### Calculated effective hole mass and minimum direct gap of crystals of four elements

For 8 crystals of four elements, the table gives the effective hole mass and minimum direct gap, as calculated with LDA in FLEUR. The geometries used here come from a relaxation with r2SCAN+D3(BJ). The mean atomic mass is not a calculated result. It follows from the formula.

```
crystal     structure  hole mass (mₑ)  mean atomic mass (u)  minimum direct gap (eV)
BiSbTeSe2         R3m           0.295                123.26                    0.457
WMoSe2S2        P-6m2           0.796                 83.64                    0.620
GaInSeS        P6_3mc           0.225                 73.89                    0.665
Sb2TeSeS          R3m           0.297                 96.43                    0.744
ZrSn3Se4S4      P-3m1           0.549                 74.29                    0.911
W2Te2SeS         P3m1           0.859                122.32                    1.060
Na2CaH2Cl2     P4/mmm           1.044                 22.71                    2.321
La2SeCl2F2       R-3m           0.923                 66.53                    2.480
```

The largest minimum direct gap belongs to La2SeCl2F2, at 2.480 eV. The smallest belongs to BiSbTeSe2, at 0.457 eV. Effective hole mass and minimum direct gap mostly rise together: a larger effective hole mass usually means a larger minimum direct gap. An exception: the effective hole mass of WMoSe2S2 is larger than that of Sb2TeSeS (0.796 mₑ against 0.297 mₑ), but its minimum direct gap is smaller (0.620 eV against 0.744 eV). Average minimum direct gap of the 5 crystals that contain sulfur: 0.800 eV. Of the others: 1.753 eV.